Degree of spin polarisation near the Fermi level, density of states near the Fermi level and net spin moment per atom of crystals of three elements

Listed below are the degree of spin polarisation near the Fermi level, density of states near the Fermi level and net spin moment per atom of 9 crystals of three elements, as calculated using AM05 and the SIESTA 5.4.2 code. Structural relaxation had been carried out beforehand using PBE.

```
crystal	structure	degree of spin polarisation (%)	DOS within 0.2 eV of the Fermi level (states/eV per atom)	net moment per atom (μB)
TaVSe5	I4mm	30	0.6	0.11
ZrCr4N5	R-3m	57	0.8	0.98
NaMnAs	P4/nmm	9	0.7	0.63
NaMnP	P4/nmm	36	0.6	0.45
MnInPt	P6_3/mmc	36	0.6	1.32
MnRh2Ge	Heusler	8	0.5	1.16
TiVO4	Cmmm	99	0.5	0.17
BaMn2As2	I4/mmm	18	0.8	0.79
Fe5Ni4Pt	Pmmm	45	0.6	1.64
```

The largest net spin moment per atom in the table is that of Fe5Ni4Pt, at 1.64 μB, whereas TaVSe5, at 0.11 μB, has the smallest. We find no systematic dependence of the net spin moment per atom on the density of states near the Fermi level among these crystals.